Listed below are the calculated formation energy and volume per atom of 14 crystals that contain lithium. All values come from SevenNet-l3i5 calculations carried out in SevenNet.

| crystal | formation energy (eV/atom) | volume per atom (Å³) |
|---|---|---|
| Li2HfF6 (P-31m) | -3.5239 | 11.39 |
| LiTaSiO5 (C2/c) | -2.7539 | 12.35 |
| Li2Si2O5 (Ccc2) | -2.6282 | 11.75 |
| Li4Al3GaO8 (P1) | -2.5669 | 10.64 |
| LiNbO3 (Cmcm) | -2.3712 | 14.80 |
| Li2Ge2O5 (Ccc2) | -1.8608 | 13.11 |
| LiCu2F4 (spinel) | -1.7879 | 11.79 |
| LiReO4 (Fd-3m) | -1.7787 | 14.45 |
| LiNbSO (Imm2) | -1.5967 | 16.09 |
| Li4GeS3O (Cmc2_1) | -1.2204 | 16.71 |
| NaLiAl2S4 (P3m1) | -1.0640 | 22.34 |
| LiMg2Au (P-3m1) | -0.3823 | 18.68 |
| Li12AgHg3 (Pm-3m) | -0.2527 | 17.53 |
| LiTlIr2 (P6_3/mmc) | 0.1896 | 17.05 |

The formation energy ranges from -3.5239 eV/atom for Li2HfF6 to 0.1896 eV/atom for LiTlIr2. As a general tendency, the volume per atom is larger where the formation energy is higher. One exception concerns LiTlIr2 and NaLiAl2S4. The formation energy is higher for LiTlIr2 (0.1896 eV/atom) than for NaLiAl2S4 (-1.0640 eV/atom), while the volume per atom of LiTlIr2, at 17.05 Å³, is smaller than that of NaLiAl2S4, at 22.34 Å³. The 8 crystals that contain oxygen have a mean formation energy of -2.0971 eV/atom, while the others have a mean of -1.1369 eV/atom.